I calculated the change in volume per atom and distance to the site's neighbours for 14 oxygen-doped crystals that contain nitrogen with CHGNet 0.3.0, using the chgnet package, and put the results in the table below.

\begin{tabular}{lrrrr}
\hline
crystal & crystal structure & defect & change in volume (\%) & mean distance to neighbours (Å) \\
\hline
B6PN5 & R3 & O-doped, cell of 48 atoms & 4.02 & 1.74 \\
Si3N4 & P6\_3/m & O-doped, cell of 28 atoms & -0.04 & 1.82 \\
AlBN2 & C222 & O-doped, +3\% biaxial strain in the (110) plane, cell of 32 atoms & 0.96 & 1.84 \\
Si2GeN4 & Pm & O-doped, cell of 28 atoms & -0.08 & 1.85 \\
Ge3N4 & P6\_3/m & O-doped, cell of 42 atoms & 0.05 & 1.95 \\
GaN & I-4m2 & O-doped, −2.4\% biaxial strain in the (001) plane, cell of 32 atoms & 0.29 & 2.04 \\
ScGa5N6 & R3 & O-doped, cell of 24 atoms & 1.03 & 2.08 \\
Al3Ga2InN6 & Cm & O-doped, cell of 36 atoms & 0.15 & 2.09 \\
Ti4C3N & Pm-3m & O-doped, cell of 32 atoms & 0.50 & 2.25 \\
ZrHfTiN3 & Imm2 & O-doped, cell of 30 atoms & 0.15 & 2.31 \\
ZrN & rock salt & O-doped, cell of 32 atoms & -0.10 & 2.35 \\
Y3ScAl4In4N12 & P3m1 & O-doped, cell of 24 atoms & 3.43 & 2.41 \\
YScN2 & P4/mmm & O-doped, cell of 32 atoms & 0.08 & 2.43 \\
YN & rock salt & O-doped, cell of 32 atoms & -0.04 & 2.50 \\
\hline
\end{tabular}

O-doped B6PN5 has the largest change in volume per atom in the table (4.02 %), and O-doped ZrN has the smallest change in volume per atom (-0.10 %). The distance to the site's neighbours and the change in volume per atom don't appear to be related in any obvious way here.